# Density of states near the Fermi level and substitution energy of point defects in crystals that contain carbon

This table gives density of states near the Fermi level and substitution energy for 12 point defects in crystals that contain carbon. Calculations done in the unnamed code at the PBEsol level.

| crystal | crystal structure | defect | DOS within 0.4 eV of the Fermi level (states/eV per atom) | substitution energy (eV) |
|---|---|---|---|---|
| TaC | rock salt | Si-doped, cell of 54 atoms | 0.31 | 3.66 |
| Cr23C6 | Fm-3m | Si-doped, cell of 29 atoms | 0.89 | 1.89 |
| ZrTa5C6 | P-3m1 | S-doped, cell of 48 atoms | 0.29 | 1.18 |
| Ti3W3C5 | Cm | V-doped, cell of 33 atoms | 0.38 | 1.15 |
| Ta2GaC | P6_3/mmc | W-doped, cell of 32 atoms | 0.36 | 1.13 |
| TiCrC2 | R-3m | Fe-doped, cell of 28 atoms | 0.54 | 1.03 |
| ZrNb3C4 | R-3m | Hf-doped, cell of 32 atoms | 0.33 | -0.13 |
| Si5C | I-4m2 | P-doped, cell of 54 atoms | 0.13 | -0.35 |
| NbWCN | Pmm2 | Zr-doped, −4.5% biaxial strain in the (010) plane, cell of 32 atoms | 0.20 | -0.51 |
| Hf8CN4 | R-3m | O-doped, cell of 26 atoms | 0.44 | -0.80 |
| Hf3Ta3BC5 | Cm | N-doped, cell of 36 atoms | 0.27 | -1.42 |
| WC | Immm | O-doped, −1.5% biaxial strain in the (110) plane, cell of 32 atoms | 0.51 | -2.13 |

Largest value of density of states near the Fermi level is for Si-doped Cr23C6 (0.89 states/eV per atom). Smallest is for P-doped Si5C (0.13 states/eV per atom). Density of states near the Fermi level shows no clear dependence on substitution energy in these rows. Defect energies are for atoms exchanged with the pure elements. The defects carry no charge.